# Table of longitudinal speed of sound, maximum zone-centre phonon frequency without LO shift and elastic constant C13 for crystals of three elements

For each of 19 crystals of three elements, the table gives longitudinal speed of sound, maximum zone-centre phonon frequency without LO shift and elastic constant C13. The values come from calculations with PET-OMAD-S, carried out in UPET.

```
crystal            longitudinal speed of sound (km/s)  max. phonon at Γ, no LO shift (cm⁻¹)  C13 (GPa)
ZrSi5C6 (R3)                                     9.67                                 855.0      92.33
GaAl3N4 (P-4m2)                                  9.20                                 803.4     148.19
V3B3N8 (P-6)                                     9.00                                1027.0     156.75
Al2GaN3 (P3m1)                                   8.89                                 767.4      85.75
SrAl2C2 (P-3m1)                                  7.84                                 542.9      50.89
HfW2N3 (P-3m1)                                   5.75                                 627.5     308.17
Al3Sb2P (I-4m2)                                  5.18                                 378.1      45.15
TaGaC2 (P3m1)                                    5.16                                 772.4     103.02
Hf2SiC (P4/mmm)                                  5.14                                 452.4      64.21
Ta2Nb3As5 (R-3m)                                 4.77                                 284.9     132.01
AgPtIr3 (R3m)                                    4.67                                 201.9     154.87
Ta3Nb3Al2 (R32)                                  4.64                                 281.8     125.03
KYSe2 (R-3m)                                     4.12                                 210.6      23.42
Ga2BiP (I-42d)                                   3.87                                 339.3      42.78
CuPtSb2 (P-3m1)                                  3.71                                 210.6      72.94
GaSn2N (P6_3/mmc)                                3.51                                 186.0      43.44
Pb5SeS4 (I4/mmm)                                 3.29                                 200.9      11.66
TaGe2Sn (P3m1)                                   3.00                                 241.6      69.97
CsAg4Se3 (P4/mmm)                                2.63                                 155.4      29.62
```

Across the table, the longitudinal speed of sound ranges from 2.63 km/s for CsAg4Se3 to 9.67 km/s for ZrSi5C6. Where the maximum zone-centre phonon frequency without LO shift is higher, the longitudinal speed of sound is mostly higher as well. The tendency does not hold in every case. Compare TaGaC2 and SrAl2C2: the former has the higher maximum zone-centre phonon frequency without LO shift (772.4 cm⁻¹ against 542.9 cm⁻¹), but its longitudinal speed of sound is lower (5.16 km/s against 7.84 km/s). Among the 3 crystals that contain selenium, the longitudinal speed of sound averages 3.35 km/s. The other crystals average 5.88 km/s. For Al2GaN3 and TaGaC2, the maximum zone-centre phonon frequency without LO shift is 767.4 cm⁻¹ and 772.4 cm⁻¹ respectively, nearly the same, whereas the longitudinal speed of sound is 8.89 km/s and 5.16 km/s.